Let us work through a set of 8 crystals that contain germanium. Their volumes per atom were calculated with MACE at the MACE-MPA-0 level and are listed below. The mean atomic mass needs no calculation of the electronic structure. The formula is enough to give it.

\begin{tabular}{lrr}
\hline
crystal & mean atomic mass (u) & volume per atom (Å³) \\
\hline
Si3Ge3N8 (P31c) & 29.59 & 11.60 \\
HfGeO4 (R-3m) & 52.52 & 10.11 \\
MgGeO3 (R32) & 28.99 & 10.02 \\
MoSiGe (I4mm) & 65.55 & 14.48 \\
NaAg3Ge2S6 (P1) & 57.02 & 23.85 \\
Ni8SiGe3 (P-6m2) & 59.63 & 11.66 \\
Zr2TiGeO8 (C222) & 35.91 & 13.15 \\
ZrPt3Si2Ge2 (Pm) & 109.74 & 17.08 \\
\hline
\end{tabular}

As a rule, mean atomic mass and volume per atom move together in this table. A higher mean atomic mass tends to come with a larger volume per atom, though not in every case. A departure from this is found for MoSiGe and NaAg3Ge2S6. Although the mean atomic mass of MoSiGe is higher (65.55 u versus 57.02 u), its volume per atom is smaller (14.48 Å³ versus 23.85 Å³). Of all the crystals listed, NaAg3Ge2S6 has the largest volume per atom, 23.85 Å³, while MgGeO3 has the smallest, 10.02 Å³. Among the crystals, 3 contain oxygen. Their volume per atom averages 11.09 Å³, and that of the other crystals averages 15.73 Å³. Some of the crystals in this list exist only on paper. Calculations of this kind do not settle whether all of them can be made.